Crystals of space group I4/mmm: formation energy and mean nearest-neighbour distance

This table summarises the formation energy and mean nearest-neighbour distance of 9 crystals of space group I4/mmm. The values are not measured but were calculated with PET-OMat-S in UPET 0.3.1. It should be kept in mind that the mean atomic mass is determined by the formula, not by the calculations.

<table>
<tr><th>crystal</th><th>mean atomic mass (u)</th><th>formation energy (eV/atom)</th><th>mean nearest-neighbour distance (Å)</th></tr>
<tr><td>CaCo2P2</td><td>44.0</td><td>−0.869</td><td>2.387</td></tr>
<tr><td>CeNi2Ge2</td><td>80.6</td><td>−0.664</td><td>2.537</td></tr>
<tr><td>LiCu2P2</td><td>39.2</td><td>−0.330</td><td>2.386</td></tr>
<tr><td>V2S5</td><td>37.5</td><td>−0.322</td><td>2.213</td></tr>
<tr><td>Cu2Pt</td><td>107.4</td><td>−0.116</td><td>2.553</td></tr>
<tr><td>NiAgSn</td><td>95.1</td><td>−0.014</td><td>2.653</td></tr>
<tr><td>Mn3Zn</td><td>57.5</td><td>0.080</td><td>2.583</td></tr>
<tr><td>ZrTi2</td><td>62.3</td><td>0.084</td><td>2.832</td></tr>
<tr><td>Cr2In</td><td>72.9</td><td>0.286</td><td>2.547</td></tr>
</table>

Crystals with a higher formation energy tend, on the whole, to have a larger mean nearest-neighbour distance as well. One departure concerns Cr2In and NiAgSn. With a formation energy of 0.286 eV/atom, Cr2In exceeds NiAgSn (−0.014 eV/atom), while its mean nearest-neighbour distance, at 2.547 Å, is smaller than that of NiAgSn, at 2.653 Å. At the extremes of the table are ZrTi2, whose mean nearest-neighbour distance of 2.832 Å is the largest mean nearest-neighbour distance listed, and V2S5, whose mean nearest-neighbour distance of 2.213 Å is the smallest mean nearest-neighbour distance.